We calculated the density of states near the Fermi level, volume per atom, maximum zone-centre phonon frequency without LO shift and minimum optical phonon frequency of 11 crystals of space group P4mm with PBEsol, using VASP, and the results are collected in the following table.

| crystal | DOS within 0.2 eV of the Fermi level (states/eV per atom) | volume per atom (Å³) | max. phonon at Γ, no LO shift (cm⁻¹) | min. optical phonon at Γ (cm⁻¹) |
|---|---|---|---|---|
| Mg2ZnHgSe4 | 0.116 | 21.352 | 228.9 | -40 |
| Sc2CuAg | 1.311 | 18.312 | 222.8 | 120 |
| Zn2Ni2SbAs | 0.408 | 14.608 | 233.5 | 89 |
| NbCuPtRu | 0.322 | 14.414 | 235.4 | 130 |
| TaAlRhRu | 0.578 | 14.366 | 340.3 | 128 |
| CuAgIrRu | 0.610 | 13.917 | 254.3 | 97 |
| TiAlCuPt | 0.739 | 13.915 | 316.0 | 111 |
| NbAlCoIr | 0.631 | 13.505 | 353.0 | 138 |
| NiCu2Ir | 1.045 | 11.921 | 270.0 | 115 |
| MnFe2Co | 0.769 | 10.868 | 305.4 | 204 |
| MnFeCoNi | 1.070 | 10.346 | 292.5 | 165 |

The largest volume per atom in the table is that of Mg2ZnHgSe4, at 21.352 Å³, whereas MnFeCoNi, at 10.346 Å³, has the smallest. The volume per atom tends to be smaller where the maximum zone-centre phonon frequency without LO shift is higher, although the trend is not strict.

One departure from the trend involves TaAlRhRu and NiCu2Ir: TaAlRhRu has the higher maximum zone-centre phonon frequency without LO shift of the two (340.3 cm⁻¹ versus 270.0 cm⁻¹) but the larger volume per atom (14.366 Å³ versus 11.921 Å³). Another departure concerns NbAlCoIr, whose maximum zone-centre phonon frequency without LO shift of 353.0 cm⁻¹ exceeds the 292.5 cm⁻¹ of MnFeCoNi, while its volume per atom of 13.505 Å³ is larger than the 10.346 Å³ obtained for MnFeCoNi. The mean volume per atom is 11.573 Å³ for the 3 crystals that contain cobalt and 15.351 Å³ for the rest of the set. Imaginary phonon frequencies appear in the table with a negative sign. A structure with at least one such frequency is not stable in the form considered. The present calculations give no indication of whether every crystal considered can be synthesised. Some exist only as hypothetical structures.